**Calculated Poisson's ratio, elastic constant C33 and density of crystals that contain zinc**

For 9 crystals that contain zinc, the Poisson's ratio, elastic constant C33 and density were calculated with PBE, using the unnamed plane-wave code, and the results are collected in the following table.

```
crystal        structure  Poisson's ratio  C33 (GPa)  density (g/cm³)
LaZnPt2           P4/mmm            0.392        204             12.6
LaZnSbO           P4/nmm            0.341         74              6.5
Zn3Cd2Te3Se2         R3m            0.311         80              5.4
Zn6TeSe4S           P3m1            0.294        110              5.0
Zn3TeS2             P3m1            0.288        112              4.6
ZnSnP2             I-42d            0.250        102              4.4
ZnGeP2             I-42d            0.230        119              4.0
Mg3Zn3TeSe3S2       P31m            0.326         91              3.9
ZnSiP2             I-42d            0.236        133              3.3
```

Of the crystals listed, LaZnPt2 has the highest density (12.6 g/cm³), while ZnSiP2 has the lowest density (3.3 g/cm³). If the crystals are compared pairwise, the one with the higher Poisson's ratio mostly also has the higher density. If Mg3Zn3TeSe3S2 is compared with Zn3TeS2, the tendency is seen to be reversed. The Poisson's ratio of Mg3Zn3TeSe3S2 (0.326) is higher than that of Zn3TeS2 (0.288), whereas its density (3.9 g/cm³) is lower than that of Zn3TeS2 (4.6 g/cm³). A mean density of 3.9 g/cm³ is obtained for the 3 crystals that contain phosphorus, and one of 6.3 g/cm³ for the rest. The series ZnSiP2 3.3 g/cm³, ZnGeP2 4.0 g/cm³, ZnSnP2 4.4 g/cm³ may be considered. A single element is replaced by the next one down its group each time, and the density is found to increase at every step.